### The minimum direct gaps of crystals that contain hafnium

Here are 7 crystals that contain hafnium with their minimum direct gaps. None of these numbers were measured. They come from TPSS calculations run in VASP 6.6.1. The structures themselves were not relaxed here. That was done before, with PBE. The mean atomic mass is bookkeeping. It follows from the formula of each crystal.

| crystal | minimum direct gap (eV) | mean atomic mass (u) |
|---|---|---|
| ZrHfSi2O8 (I-4m2) | 5.2 | 37.82 |
| SrHfAl2O6 (R32) | 3.8 | 41.61 |
| Zr3HfO8 (Immm) | 3.8 | 48.35 |
| Sr2ZrHfO6 (Amm2) | 4.0 | 54.09 |
| Hf2TiO6 (Immm) | 1.7 | 55.65 |
| HfSnO4 (Cmmm) | 2.3 | 60.20 |
| HfSnPb2O6 (R3m) | 3.0 | 80.76 |

The minimum direct gap ranges from 1.7 eV for Hf2TiO6 up to 5.2 eV for ZrHfSi2O8. Sort the crystals by minimum direct gap, and the mean atomic mass mostly falls as you go. The tendency does not hold for HfSnPb2O6 and Hf2TiO6. With 3.0 eV against 1.7 eV, HfSnPb2O6 has the larger minimum direct gap, but with 80.76 u against 55.65 u, its mean atomic mass is higher. Group the crystals by whether they contain zirconium. The 3 that do have a mean minimum direct gap of 4.3 eV. The others have 2.7 eV.